## Table of net spin moment per atom and lattice parameter a, crystals of space group P-4m2

Calculated values of net spin moment per atom and lattice parameter a for 17 crystals of space group P-4m2 follow. Method: PBEsol. Program: VASP. Not all crystals here are known to be makeable. Some exist only as calculated structures.

```json
[
  {"crystal": "RbCrCuN2", "net moment per atom (μB)": 0.39, "a (Å)": 3.51},
  {"crystal": "VGe2Sn", "net moment per atom (μB)": 0.22, "a (Å)": 4.23},
  {"crystal": "Mn2NiCuBi2", "net moment per atom (μB)": 1.45, "a (Å)": 4.28},
  {"crystal": "Fe3Co2Pd7", "net moment per atom (μB)": 1.27, "a (Å)": 3.76},
  {"crystal": "MnAl2FeSn2", "net moment per atom (μB)": 0.37, "a (Å)": 4.08},
  {"crystal": "VFeNi3Pd3", "net moment per atom (μB)": 0.65, "a (Å)": 3.68},
  {"crystal": "Y2Co2S3O3", "net moment per atom (μB)": 0.13, "a (Å)": 3.60},
  {"crystal": "ZnCoTe2", "net moment per atom (μB)": 0.00, "a (Å)": 4.16},
  {"crystal": "MgMn3Se4", "net moment per atom (μB)": 0.00, "a (Å)": 4.06},
  {"crystal": "Mn2CoCuSb2", "net moment per atom (μB)": 1.33, "a (Å)": 4.12},
  {"crystal": "Li2VSe2", "net moment per atom (μB)": 0.60, "a (Å)": 4.16},
  {"crystal": "HfMoN2F2", "net moment per atom (μB)": 0.32, "a (Å)": 3.58},
  {"crystal": "TiFe2Co2Ni7", "net moment per atom (μB)": 0.91, "a (Å)": 3.52},
  {"crystal": "Mn2SO", "net moment per atom (μB)": 0.00, "a (Å)": 3.57},
  {"crystal": "Y2Cr2S3O3", "net moment per atom (μB)": 0.59, "a (Å)": 3.69},
  {"crystal": "Mn3Pt", "net moment per atom (μB)": 0.00, "a (Å)": 3.66},
  {"crystal": "Y2Fe2S3O3", "net moment per atom (μB)": 0.40, "a (Å)": 3.62}
]
```

Across these crystals, the net spin moment per atom does not follow the lattice parameter a in any clear way. Of the listed crystals, 3 contain copper. Their mean net spin moment per atom is 1.06 μB, against 0.39 μB for the remainder.